# Calculated mean nearest-neighbour distance, Grüneisen parameter and entropy at 298 K of crystals that contain arsenic

The table below lists 6 crystals that contain arsenic with their mean nearest-neighbour distance, Grüneisen parameter and entropy at 298 K, all calculated with PET-OMAD-S in UPET 0.3.1.

| crystal | mean nearest-neighbour distance (Å) | Grüneisen parameter at 300 K | entropy at 298 K (J/(K·mol of atoms)) |
|---|---|---|---|
| GaAl3As4 (P-4m2) | 2.46 | 0.55 | 30 |
| NbAs2 (C2/m) | 2.60 | 1.37 | 30 |
| AlIn2AsP2 (I-4m2) | 2.48 | 0.53 | 31 |
| Na4Mg3ZnAs4 (I-42m) | 2.76 | 1.39 | 35 |
| In2AsP (P3m1) | 2.57 | 0.65 | 36 |
| BaMg2BiAs (C2/m) | 2.89 | 1.39 | 40 |

The mean nearest-neighbour distance and the Grüneisen parameter mostly move together here. A crystal with a larger mean nearest-neighbour distance usually also has a larger Grüneisen parameter. One exception is AlIn2AsP2 compared with GaAl3As4: AlIn2AsP2 has the larger mean nearest-neighbour distance of the two (2.48 Å against 2.46 Å), yet its Grüneisen parameter is smaller (0.53 against 0.55). For the mean nearest-neighbour distance, the range runs from 2.46 Å for GaAl3As4 up to 2.89 Å for BaMg2BiAs.